Calculated outward shift of the neighbours, defect formation energy, maximum gap near the Fermi level and maximum shift of a host atom for point defects in crystals that contain aluminium

This table holds outward shift of the neighbours, defect formation energy, maximum gap near the Fermi level and maximum shift of a host atom for 8 point defects in crystals that contain aluminium, each obtained from PBEsol calculations run in GPAW.

\begin{tabular}{lrrrrrr}
\hline
crystal & crystal structure & defect & mean outward shift of neighbours (Å) & defect formation energy (eV) & max. gap near the Fermi level (eV) & max. shift of a host atom (Å) \\
\hline
Al4As3P & Pmm2 & As-on-P antisite, cell of 32 atoms & 0.06 & 0.28 & 1.2 & 0.06 \\
AlP & wurtzite & P-on-Al antisite, cell of 36 atoms & 0.01 & 1.60 & 0.6 & 0.07 \\
ScAlIn2N4 & Cmmm & In-on-Al antisite, cell of 32 atoms & 0.12 & 2.35 & 1.0 & 0.17 \\
AlBN2 & R3m & Al-on-B antisite, cell of 28 atoms & 0.22 & -1.16 & 2.9 & 0.22 \\
ScAl3O6 & R3 & Al vacancy (site 1 of 3), cell of 39 atoms & 0.20 & 12.22 & 4.8 & 0.26 \\
GaAl3As4 & R3m & Al vacancy (site 3 of 3), −2\% biaxial strain in the (0001) plane, cell of 31 atoms & -0.21 & 3.57 & 0.8 & 0.28 \\
Al2GaAs3 & Cc & Ga vacancy, cell of 35 atoms & -0.22 & 3.72 & 1.2 & 0.30 \\
LiAlH4 & Cmm2 & H vacancy (site 1 of 2), +0.75\% biaxial strain in the (110) plane, cell of 47 atoms & 1.43 & 0.85 & 3.0 & 1.44 \\
\hline
\end{tabular}

The H vacancy in LiAlH4 has the largest outward shift of the neighbours in the table, 1.43 Å, and the Ga vacancy in Al2GaAs3 the smallest, -0.22 Å. Crystals with a larger outward shift of the neighbours mostly have a larger maximum gap near the Fermi level as well. The P-on-Al antisite in AlP and the Ga vacancy in Al2GaAs3 go against this: the P-on-Al antisite in AlP has the larger outward shift of the neighbours (0.01 Å against -0.22 Å), yet its maximum gap near the Fermi level is smaller, 0.6 eV against 1.2 eV. The 3 crystals that contain arsenic have a mean outward shift of the neighbours of -0.12 Å, the others one of 0.40 Å. These are neutral defects, and their energies use the pure elements as the source and sink of atoms.